We calculated the defect formation energy, maximum shift of a host atom and outward shift of the neighbours of 10 silicon vacancies in crystals that contain germanium with PBE as implemented in GPAW, and the table that follows reports the values obtained.

```
crystal       crystal structure                                       defect  defect formation energy (eV)  max. shift of a host atom (Å)  mean outward shift of neighbours (Å)
Si4Ge                      Imma   Si vacancy (site 2 of 4), cell of 29 atoms                           3.1                            0.2                                −0.157
Si9Ge                        Cm   Si vacancy (site 7 of 9), cell of 29 atoms                           3.5                            0.3                                −0.174
SiGe5                      Imm2                 Si vacancy, cell of 29 atoms                           2.5                            0.3                                −0.281
Si7Ge3                       C2   Si vacancy (site 3 of 4), cell of 29 atoms                           3.2                            0.3                                −0.222
Si4GeC5                     R3m   Si vacancy (site 3 of 4), cell of 39 atoms                           7.0                            0.3                                 0.255
Si2Ge3SnN8                   Pm   Si vacancy (site 1 of 2), cell of 27 atoms                          10.7                            0.3                                 0.010
Si3Ge5                    P-43m                 Si vacancy, cell of 31 atoms                           2.6                            0.3                                −0.254
Si5Ge                     I-4m2   Si vacancy (site 1 of 3), cell of 29 atoms                           3.3                            0.4                                −0.220
Si2Ge3Sn                   P3m1   Si vacancy (site 2 of 2), cell of 23 atoms                           2.0                            0.4                                −0.186
Si10Ge12SnPb                 P1  Si vacancy (site 6 of 10), cell of 23 atoms                           2.1                            0.6                                −0.304
```

Within the table, the Si vacancy in Si4GeC5 has the largest outward shift of the neighbours, at 0.255 Å, while the Si vacancy in Si10Ge12SnPb has the smallest, at −0.304 Å. On the whole, the defect formation energy is higher where the outward shift of the neighbours is larger, even if not every pair of crystals follows this pattern. An exception to the trend appears when the Si vacancy in Si2Ge3Sn is compared with the Si vacancy in Si3Ge5. The outward shift of the neighbours of the Si vacancy in Si2Ge3Sn, −0.186 Å, is larger than that of the Si vacancy in Si3Ge5, −0.254 Å, and still its defect formation energy is lower, 2.0 eV against 2.6 eV. Each defect is taken as neutral, and its energy is counted for atoms exchanged with the pure elements.